We calculated the density, band gap and volume per atom of 14 crystals of space group Amm2 with r2SCAN, using the unnamed code. The values are collected below. The mean atomic mass is not a calculated result. It follows from the formula.

\begin{tabular}{lrrrr}
\hline
crystal & density (g/cm³) & band gap (eV) & mean atomic mass (u) & volume per atom (Å³) \\
\hline
Sc3AlN4 & 3.270 & 2.69 & 27 & 13.8 \\
KLaTi2O6 & 5.144 & 2.32 & 37 & 11.9 \\
ZrTi3Si8 & 4.282 & 0.00 & 38 & 14.8 \\
Zn7CdO8 & 5.906 & 0.89 & 44 & 12.3 \\
GdY3Cu2O8 & 6.494 & 0.31 & 49 & 12.4 \\
SiGe & 3.914 & 0.66 & 50 & 21.4 \\
La2B3C & 4.728 & 0.00 & 54 & 18.9 \\
Ta3VO10 & 5.503 & 2.33 & 54 & 16.2 \\
Ba2VSbO6 & 3.794 & 3.16 & 54 & 23.8 \\
HfTaNb4N6 & 10.451 & 0.00 & 68 & 10.8 \\
ZrSnPb2O6 & 8.453 & 2.78 & 72 & 14.2 \\
Ta2NbCN2 & 11.779 & 0.00 & 82 & 11.6 \\
Al2In2Sb3As & 4.937 & 0.22 & 90 & 30.4 \\
Ta6CN5 & 14.079 & 0.00 & 97 & 11.5 \\
\hline
\end{tabular}

Ta6CN5 has the highest density, at 14.079 g/cm³. Sc3AlN4 has the lowest, at 3.270 g/cm³. Crystals with a larger volume per atom mostly have a lower density. Al2In2Sb3As goes against this tendency. Its volume per atom is larger than that of Sc3AlN4 (30.4 Å³ against 13.8 Å³), yet its density is higher (4.937 g/cm³ against 3.270 g/cm³). Mean atomic mass explains why Al2In2Sb3As is denser than Sc3AlN4. It is 90 u for Al2In2Sb3As and 27 u for Sc3AlN4, a large enough gap to offset the larger volume per atom of Al2In2Sb3As.